I ran optB86b-vdW calculations in VASP 6.6.1 for 6 crystals that contain silicon, and the table gives the mean nearest-neighbour distance, formation energy and density of states near the Fermi level that came out of them. The mean atomic mass is not a result of the calculations. It follows from the formula.

```
crystal,structure,mean nearest-neighbour distance (Å),formation energy (eV/atom),DOS within 0.2 eV of the Fermi level (states/eV per atom),mean atomic mass (u)
SrZnSi,P6_3/mmc,2.7573,-0.479,0.219,60.36
NiSi,Pmmn,2.3469,-0.446,0.288,43.39
BaZnSi,P6_3/mmc,2.8375,-0.433,0.295,76.93
VW2Si6,Fmmm,2.5863,-0.353,0.320,65.24
HfTa3Si2Ge2,Pm,2.5887,-0.307,0.572,115.35
SiPb,NiAs type,2.9444,0.556,0.582,117.64
```

Crystals with a larger mean nearest-neighbour distance mostly have a higher mean atomic mass as well. SrZnSi and VW2Si6 go against this: with 2.7573 Å against 2.5863 Å, SrZnSi has the larger mean nearest-neighbour distance, while its mean atomic mass (60.36 u) is lower than that of VW2Si6 (65.24 u). The largest mean nearest-neighbour distance in the table belongs to SiPb, at 2.9444 Å, and the smallest to NiSi, at 2.3469 Å. Compare VW2Si6 with HfTa3Si2Ge2. With 2.5863 Å and 2.5887 Å, the two are almost alike in mean nearest-neighbour distance, yet the mean atomic mass is 65.24 u for VW2Si6 and 115.35 u for HfTa3Si2Ge2.